We report the substitution energy, distance to the site's neighbours and change in volume per atom of 12 point defects in crystals that contain zirconium. All values were obtained from PET-OMat-S calculations performed with UPET.

\begin{tabular}{lrrrrr}
\hline
crystal & crystal structure & defect & substitution energy (eV) & mean distance to neighbours (Å) & change in volume (\%) \\
\hline
ZrTiN2 & R-3m & Nb-doped, cell of 28 atoms & 1.430 & 2.2751 & -0.709 \\
ZrHfN2 & P4/mmm & H-doped, cell of 32 atoms & 2.881 & 2.2891 & -0.049 \\
Zr3Au & Pm-3n & Pd-doped, cell of 32 atoms & 0.220 & 3.0738 & -0.307 \\
ZrHfS4 & P2\_1/m & Sb-doped, cell of 24 atoms & 4.659 & 2.7390 & 1.844 \\
Zr3HfO8 & Amm2 & Nb-doped, cell of 24 atoms & 3.480 & 2.0086 & -1.279 \\
ZrTiCN & P4mm & Cl-doped, cell of 32 atoms & 0.613 & 2.4833 & 2.788 \\
ZrHf3O8 & Amm2 & Y-doped, cell of 24 atoms & 2.104 & 2.2639 & 2.770 \\
ZrHfC2 & P4/mmm & Sc-doped, cell of 32 atoms & 1.025 & 2.3473 & -0.227 \\
Zr3AlIn2 & P4/mmm & Zn-doped, cell of 24 atoms & 0.452 & 3.0010 & -0.259 \\
Zr2Ge2PCl & P4mm & As-doped, cell of 24 atoms & -0.156 & 2.7664 & 0.234 \\
ZrTe & NiAs type & Hf-doped, cell of 36 atoms & 0.539 & 2.9281 & -0.154 \\
ZrHg3 & Cu3Au type & Sn-doped, cell of 32 atoms & 0.808 & 3.2476 & 1.651 \\
\hline
\end{tabular}

Crystals with a larger distance to the site's neighbours tend to have a lower substitution energy. A counterexample is given by Sb-doped ZrHfS4 and Nb-doped ZrTiN2. With a distance to the site's neighbours of 2.7390 Å, Sb-doped ZrHfS4 exceeds Nb-doped ZrTiN2 (2.2751 Å) in this respect, but its substitution energy, 4.659 eV, is higher than the 1.430 eV found for Nb-doped ZrTiN2. Another deviation is found for Sn-doped ZrHg3 relative to As-doped Zr2Ge2PCl. Despite a larger distance to the site's neighbours (3.2476 Å versus 2.7664 Å), Sn-doped ZrHg3 has a substitution energy of 0.808 eV, which is higher than the −0.156 eV obtained for As-doped Zr2Ge2PCl.

Only neutral defects are treated, and the energies are referenced to the pure elements as the source and sink of exchanged atoms.